The table below lists the effective electron mass, effective hole mass and band gap of 6 crystals that contain oxygen, as calculated with LDA in GPAW. The structures used here were obtained beforehand by relaxation with PBEsol. The values of the mean atomic mass follow directly from the chemical formula and are not calculated results.

| crystal | structure | electron mass (mₑ) | hole mass (mₑ) | mean atomic mass (u) | band gap (eV) |
|---|---|---|---|---|---|
| MgZnGe2O4 | Pm | 0.389 | 4.883 | 37.37 | 1.682 |
| SiGePb2O8 | P3 | 0.613 | 4.229 | 53.59 | 1.275 |
| SnSb2O6 | P-31m | 0.356 | 0.587 | 50.91 | 1.000 |
| Si2GeSnO8 | P-1 | 0.323 | 1.346 | 31.29 | 2.433 |
| HfGeO4 | Cmmm | 0.339 | 1.651 | 52.52 | 1.486 |
| KYSn2O6 | P4/mmm | 0.223 | 1.529 | 46.14 | 1.451 |

Of the crystals listed, Si2GeSnO8 has the largest band gap, at 2.433 eV, and SnSb2O6 the smallest, at 1.000 eV. Crystals with a higher mean atomic mass mostly have a smaller band gap. This does not hold for SiGePb2O8 and SnSb2O6. The mean atomic mass of SiGePb2O8 is higher (53.59 u against 50.91 u), but its band gap is larger (1.275 eV against 1.000 eV).